**Crystals that contain sulfur: Debye temperature, volume per atom and Poisson's ratio**

The table below covers 14 crystals that contain sulfur. For each one it gives the Debye temperature, volume per atom and Poisson's ratio as I computed them with PBEsol in GPAW.

| crystal | elastic Debye temperature (K) | volume per atom (Å³) | Poisson's ratio |
|---|---|---|---|
| Hg2SeS (P-4m2) | 151.26 | 27.304 | 0.38 |
| Hg2SeS (P3m1) | 151.64 | 27.282 | 0.38 |
| Mg2Cd2SeS3 (Amm2) | 243.97 | 24.361 | 0.36 |
| Mg3CdTe2SeS (Pmm2) | 204.47 | 28.765 | 0.36 |
| ZnCd3S4 (P-43m) | 246.52 | 23.142 | 0.36 |
| Mg2ZnCdSeS3 (Amm2) | 274.23 | 22.960 | 0.35 |
| AgBi2S3Br (P2_1/m) | 192.36 | 23.290 | 0.35 |
| Ge4TeSeS2 (Cm) | 216.06 | 21.741 | 0.33 |
| Zn3Al3AsP2S3 (Cm) | 408.10 | 20.252 | 0.29 |
| SnPbSeS (Pmm2) | 210.99 | 26.412 | 0.28 |
| SnS (rock salt) | 291.03 | 23.559 | 0.27 |
| K2Y2SO3 (Pm) | 384.71 | 18.258 | 0.26 |
| HfTiSe2S2 (C2) | 143.20 | 27.382 | 0.26 |
| ZrSiS (P4/nmm) | 567.21 | 16.555 | 0.22 |

- Mg3CdTe2SeS has the largest volume per atom in the table at 28.765 Å³, and ZrSiS has the smallest volume per atom at 16.555 Å³.
- Crystals with a larger volume per atom mostly have a lower Debye temperature, though not in every case.
- It doesn't hold for every pair. For SnS I get a volume per atom of 23.559 Å³ and a Debye temperature of 291.03 K, for Ge4TeSeS2 a volume per atom of 21.741 Å³ and a Debye temperature of 216.06 K, so SnS has the larger volume per atom but its Debye temperature is higher.
- Taking only the 8 crystals that contain selenium, the average volume per atom is 25.776 Å³. The remaining crystals average 20.843 Å³.